Below are 14 crystals that contain vanadium. Their maximum atomic spin moment and formation energy were calculated with PBEsol. The program was VASP 6.6.1. Note the difference between the columns. The mean atomic mass follows from the formula, not from the calculations.

| crystal | mean atomic mass (u) | max. spin moment of an atom (μB) | formation energy (eV/atom) |
|---|---|---|---|
| VO2 (P4_2/mnm) | 27.6 | 1.0 | -2.470 |
| ZrTi2VO8 (Cm) | 30.5 | 0.9 | -3.030 |
| NbV3O8 (P2/m) | 31.1 | 1.4 | -2.537 |
| VN (zinc blende) | 32.5 | 0.1 | -0.994 |
| ZrHfV2O8 (C222) | 41.6 | 1.0 | -2.929 |
| Li2VSe2 (P-4m2) | 44.6 | 2.5 | -0.764 |
| VAlCo2 (P4/mmm) | 48.9 | 0.8 | -0.387 |
| Zr3VMo2N6 (P3m1) | 50.0 | 0.2 | -1.113 |
| Ba2VSiS6 (P-3m1) | 54.6 | 1.0 | -1.336 |
| VIr2RuO8 (Cmm2) | 55.4 | 0.6 | -1.341 |
| Zr3V2MoSi3 (Amm2) | 61.8 | 1.0 | -0.701 |
| Ti2VMn4W (R-3m) | 68.8 | 0.2 | -0.302 |
| V4GaSe8 (F-43m) | 69.6 | 1.2 | -0.750 |
| Ta2VMn3Sn2 (Amm2) | 101.9 | 1.9 | 0.079 |

The largest maximum atomic spin moment in the table belongs to Li2VSe2, at 2.5 μB. The smallest belongs to VN, at 0.1 μB. There is no clear link between the mean atomic mass and the maximum atomic spin moment in this set. Compare Ti2VMn4W with V4GaSe8. The mean atomic mass is almost equal, 68.8 u against 69.6 u. The maximum atomic spin moment is not, 0.2 μB against 1.2 μB.